**Lattice parameter a and minimum optical phonon frequency of crystals with the half-Heusler structure**

For 9 crystals with the half-Heusler structure, lattice parameter a and minimum optical phonon frequency were calculated with PBE using GPAW. The results are given below.

| crystal | a (Å) | min. optical phonon at Γ (cm⁻¹) |
|---|---|---|
| YPtBi | 6.738 | 108.7 |
| LuAlAu | 6.521 | 124.8 |
| LiScSn | 6.328 | 161.6 |
| ZrCoSb | 6.090 | 199.3 |
| AlNiCu | 5.584 | 200.5 |
| NbFeSb | 5.953 | 202.0 |
| PtMoSi | 5.923 | 210.4 |
| TiNiSn | 5.942 | 216.2 |
| CoPtSi | 5.522 | 221.9 |

On the whole, minimum optical phonon frequency decreases as lattice parameter a increases. Entries with a larger lattice parameter a mostly show a lower minimum optical phonon frequency. The tendency does not hold for TiNiSn compared with AlNiCu. Although the lattice parameter a of TiNiSn is larger (5.942 Å against 5.584 Å), its minimum optical phonon frequency, 216.2 cm⁻¹, is higher than the 200.5 cm⁻¹ of AlNiCu. The largest value of lattice parameter a is found for YPtBi, the smallest for CoPtSi. The two values are 6.738 Å and 5.522 Å.